Crystals of space group Pm compared by volume per atom, density and formation energy

Here are 11 crystals of space group Pm with their volume per atom, density and formation energy. The values come from PBEsol calculations run in GPAW. The mean atomic mass isn't a calculated result. It follows directly from the formula.

| crystal | volume per atom (Å³) | density (g/cm³) | mean atomic mass (u) | formation energy (eV/atom) |
|---|---|---|---|---|
| Hf2TiVO8 | 18.3 | 4.426 | 48.6 | -2.98 |
| Si4Ge3Sn | 22.6 | 4.114 | 56.1 | 0.07 |
| Ni3PdSi2Ge2 | 13.2 | 7.609 | 60.5 | -0.48 |
| Ti2SnPb3O9 | 12.9 | 8.419 | 65.3 | -2.06 |
| V2W2Si5Ge3 | 13.6 | 8.408 | 69.0 | -0.33 |
| Si5Ge8Sn6C | 24.1 | 4.982 | 72.3 | 0.20 |
| ZrIrMo2Si4 | 14.7 | 8.317 | 73.5 | -0.44 |
| Pd4PtRuSi3 | 14.1 | 10.563 | 89.6 | -0.62 |
| Hf2NiPtSi4 | 14.6 | 10.245 | 90.4 | -0.66 |
| Hf3NbAlSi3 | 16.8 | 9.145 | 92.5 | -0.74 |
| Hf4W3MoSi8 | 15.4 | 10.671 | 99.1 | -0.43 |

Hf4W3MoSi8 has the highest density in the table (10.671 g/cm³), and Si4Ge3Sn has the lowest density (4.114 g/cm³). Going up in mean atomic mass, the density mostly goes up as well: a higher mean atomic mass tends to come with a higher density.

A case that breaks the pattern is Si5Ge8Sn6C. Its mean atomic mass is higher than that of Ti2SnPb3O9 (72.3 u vs. 65.3 u), and still its density is lower, 4.982 g/cm³ against 8.419 g/cm³ for Ti2SnPb3O9. The explanation for Si5Ge8Sn6C being less dense than Ti2SnPb3O9, despite its heavier atoms, is space. Each atom in Si5Ge8Sn6C takes up 24.1 Å³, compared with 12.9 Å³ in Ti2SnPb3O9, and density is mean atomic mass over volume per atom.